# Crystals that contain strontium: net spin moment per atom, degree of spin polarisation near the Fermi level, formation energy and density of states near the Fermi level

Net spin moment per atom, degree of spin polarisation near the Fermi level, formation energy and density of states near the Fermi level were calculated for 6 crystals that contain strontium with revPBE in SIESTA 5.4.2 and are collected below.

```json
[
  {"crystal": "Sr2NbRuO6", "structure": "I4/m", "net moment per atom (μB)": 0.10, "degree of spin polarisation (%)": 88.04, "formation energy (eV/atom)": -2.473, "DOS within 0.2 eV of the Fermi level (states/eV per atom)": 0.34},
  {"crystal": "Sr2VO4", "structure": "I4/mmm", "net moment per atom (μB)": 0.13, "degree of spin polarisation (%)": 86.13, "formation energy (eV/atom)": -2.768, "DOS within 0.2 eV of the Fermi level (states/eV per atom)": 0.35},
  {"crystal": "BaSrRu2O6", "structure": "Imm2", "net moment per atom (μB)": 0.37, "degree of spin polarisation (%)": 41.35, "formation energy (eV/atom)": -1.736, "DOS within 0.2 eV of the Fermi level (states/eV per atom)": 0.40},
  {"crystal": "SrCaRu2O6", "structure": "Imm2", "net moment per atom (μB)": 0.37, "degree of spin polarisation (%)": 55.75, "formation energy (eV/atom)": -1.755, "DOS within 0.2 eV of the Fermi level (states/eV per atom)": 0.45},
  {"crystal": "SrRu2PbO6", "structure": "Imm2", "net moment per atom (μB)": 0.35, "degree of spin polarisation (%)": 37.32, "formation energy (eV/atom)": -1.323, "DOS within 0.2 eV of the Fermi level (states/eV per atom)": 0.49},
  {"crystal": "Sr2MnCoO5", "structure": "P4/mmm", "net moment per atom (μB)": 0.67, "degree of spin polarisation (%)": 71.04, "formation energy (eV/atom)": -2.046, "DOS within 0.2 eV of the Fermi level (states/eV per atom)": 0.66}
]
```

In most rows a larger net spin moment per atom goes with a higher density of states near the Fermi level. BaSrRu2O6 vs SrRu2PbO6: the net spin moment per atom of BaSrRu2O6 is larger (0.37 μB vs 0.35 μB), its density of states near the Fermi level lower (0.40 states/eV per atom vs 0.49 states/eV per atom). Contrary to the trend. Of all entries, Sr2MnCoO5 has the highest density of states near the Fermi level and Sr2NbRuO6 the lowest (0.66 states/eV per atom and 0.34 states/eV per atom).